**Crystals with the hcp structure: lattice parameter c, Young's modulus and elastic constant C13**

Calculations with MACE-MPA-0 in MACE gave the lattice parameter c, Young's modulus and elastic constant C13 of 12 crystals with the hcp structure. The table below shows the results.

| crystal | c (Å) | Young's modulus (GPa) | C13 (GPa) |
|---|---|---|---|
| Na | 6.09 | 9 | 3.63 |
| Zn | 4.98 | 59 | 44.14 |
| Cu | 4.21 | 124 | 75.38 |
| Ru | 4.30 | 537 | 198.45 |
| Os | 4.33 | 722 | 209.64 |
| Ni | 4.06 | 221 | 118.01 |
| Sc | 5.11 | 69 | 25.21 |
| Be | 3.54 | 316 | 89.46 |
| Hf | 5.06 | 133 | 89.83 |
| Ag | 4.82 | 74 | 49.57 |
| Co | 4.03 | 241 | 110.93 |
| Mg | 5.18 | 48 | 22.82 |

Among these crystals, the elastic constant C13 is highest for Os and lowest for Na. The values are 209.64 GPa and 3.63 GPa. The table shows a tendency. The higher the elastic constant C13, the higher the Young's modulus, in most cases. Ni and Be are an exception. Ni has the higher elastic constant C13 (118.01 GPa against 89.46 GPa). Yet its Young's modulus is lower, at 221 GPa against 316 GPa.